Calculated values of lattice parameter c, density, volume per atom and Fermi velocity for 7 crystals of space group P-6m2 that contain bromine are collected in the table. The calculations used PBEsol in Quantum ESPRESSO.

| crystal | c (Å) | density (g/cm³) | volume per atom (Å³) | mean Fermi velocity (×10⁵ m/s) |
|---|---|---|---|---|
| Ni2SbBr | 5.29 | 7.750 | 17.09 | 4.419 |
| Ni2BrN | 6.14 | 7.246 | 12.11 | 2.151 |
| Ni2AsBr | 5.78 | 7.172 | 15.76 | 3.341 |
| Co2PBr | 6.19 | 6.907 | 13.75 | 2.113 |
| Fe2AsBr | 5.81 | 6.674 | 16.58 | 2.160 |
| Ni2PBr | 6.12 | 6.432 | 14.73 | 2.721 |
| Cd2AsBr | 6.94 | 6.410 | 24.59 | 4.588 |

At the top of the range, Cd2AsBr reaches a Fermi velocity of 4.588 ×10⁵ m/s. At the bottom stands Co2PBr with 2.113 ×10⁵ m/s. The volume per atom and the Fermi velocity tend to rise together: a crystal whose volume per atom is larger usually has a higher Fermi velocity. Against the trend, the Fermi velocity of Co2PBr (2.113 ×10⁵ m/s) is lower than that of Ni2BrN (2.151 ×10⁵ m/s), even though the volume per atom of Co2PBr is larger, 13.75 Å³ against 12.11 Å³. Replacing one element by the next heavier member of its group, as in Ni2PBr 2.721 ×10⁵ m/s, Ni2AsBr 3.341 ×10⁵ m/s, Ni2SbBr 4.419 ×10⁵ m/s, raises the Fermi velocity at every step.